For 8 crystals of space group Pm-3n that contain molybdenum, the lattice parameter a and shear modulus were calculated with PET-OMat-S, using UPET 0.3.1, and the results are collected in the following table.

| crystal | a (Å) | shear modulus (GPa) |
|---|---|---|
| AlMo3 | 4.960 | 96.7 |
| TiMo3 | 5.043 | 88.7 |
| Mo3Si | 4.904 | 133.7 |
| AgMo3 | 5.042 | 41.7 |
| CoMo3 | 4.876 | 97.0 |
| Mo3Ge | 4.955 | 112.7 |
| PtMo3 | 5.004 | 75.7 |
| MoGe3 | 5.054 | 60.5 |

Of the crystals listed, Mo3Si has the highest shear modulus, at 133.7 GPa, and AgMo3 the lowest shear modulus, at 41.7 GPa. In general, the lattice parameter a decreases as the shear modulus increases, although the correspondence is not strict. TiMo3 departs from this tendency. Its shear modulus is higher than that of AgMo3 (88.7 GPa against 41.7 GPa), yet its lattice parameter a is larger (5.043 Å against 5.042 Å).